Results for point defects in crystals that contain niobium: outward shift of the neighbours, defect formation energy and maximum shift of a host atom

We calculate outward shift of the neighbours, defect formation energy and maximum shift of a host atom for 9 point defects in crystals that contain niobium with PET-OMat-S, running UPET 0.3.1, and list the results below.

<table>
<tr><th>crystal</th><th>crystal structure</th><th>defect</th><th>mean outward shift of neighbours (Å)</th><th>defect formation energy (eV)</th><th>max. shift of a host atom (Å)</th></tr>
<tr><td>TaNbVC3</td><td>C2/m</td><td>C vacancy (next to 2 Nb, 1 Ta and 3 V), cell of 23 atoms</td><td>0.09</td><td>-0.271</td><td>0.1</td></tr>
<tr><td>ZrNbFe4</td><td>F-43m</td><td>Nb-on-Fe antisite, cell of 24 atoms</td><td>0.07</td><td>1.040</td><td>0.1</td></tr>
<tr><td>TaNb3PN3</td><td>Pm</td><td>P-on-N antisite (site 1 of 3), cell of 32 atoms</td><td>0.11</td><td>1.227</td><td>0.1</td></tr>
<tr><td>NbPS</td><td>Immm</td><td>P vacancy, cell of 29 atoms</td><td>0.01</td><td>1.438</td><td>0.3</td></tr>
<tr><td>Nb3MoN4</td><td>P-6m2</td><td>N vacancy (next to 6 Nb), cell of 31 atoms</td><td>-0.03</td><td>1.903</td><td>0.0</td></tr>
<tr><td>TaNbN2</td><td>Pmma</td><td>N vacancy (next to 4 Nb and 2 Ta), cell of 31 atoms</td><td>-0.02</td><td>2.006</td><td>0.0</td></tr>
<tr><td>Nb3Pt</td><td>Pm-3n</td><td>Nb-on-Pt antisite, cell of 32 atoms</td><td>0.02</td><td>2.555</td><td>0.0</td></tr>
<tr><td>Hf5NbAl2C4</td><td>P3m1</td><td>Al vacancy (next to 6 Al, 3 Hf and 3 Nb), cell of 35 atoms</td><td>-0.01</td><td>2.606</td><td>0.1</td></tr>
<tr><td>Nb4WMo5</td><td>P4/mmm</td><td>Mo vacancy (site 1 of 3), cell of 39 atoms</td><td>-0.02</td><td>2.779</td><td>0.0</td></tr>
</table>

The defect formation energy and the outward shift of the neighbours tend to move in opposite directions: a higher defect formation energy usually comes with a smaller outward shift of the neighbours. Not every pair follows the pattern. For the Al vacancy in Hf5NbAl2C4 and the N vacancy in Nb3MoN4, the defect formation energies are 2.606 eV and 1.903 eV, so the Al vacancy in Hf5NbAl2C4 has the higher defect formation energy, yet the outward shifts of the neighbours are -0.01 Å and -0.03 Å, and the outward shift of the neighbours of the Al vacancy in Hf5NbAl2C4 is the larger one.

The energies listed are for neutral defects, where atoms move to or from the pure elements.